The band gaps shown in the table for 7 crystals that contain barium are not measured but computed, using PBE0 as implemented in VASP. The structures used here were not relaxed with the same method but had been relaxed beforehand with PBE. Mean atomic mass is included for comparison, but it comes from the formula and not from the calculations.

| crystal | structure | band gap (eV) | mean atomic mass (u) |
|---|---|---|---|
| Ba3CaTi4O12 | Im-3m | 3.9 | 42 |
| Ba2TiSnO6 | P4mm | 4.4 | 54 |
| BaZrSnPbO6 | F-43m | 5.2 | 65 |
| Ba3TiO5 | I4/mcm | 4.9 | 60 |
| BaSc2TiO6 | R32 | 4.0 | 37 |
| BaTiO3 | P4mm | 3.9 | 47 |
| Ba2HfTiO6 | Amm2 | 5.1 | 60 |

The table suggests that the mean atomic mass follows the band gap in the same direction, so that a larger band gap generally goes along with a higher mean atomic mass. A counterexample is provided by BaSc2TiO6, whose band gap of 4.0 eV is larger than the 3.9 eV of BaTiO3, while its mean atomic mass (37 u) is nevertheless lower than the 47 u of BaTiO3.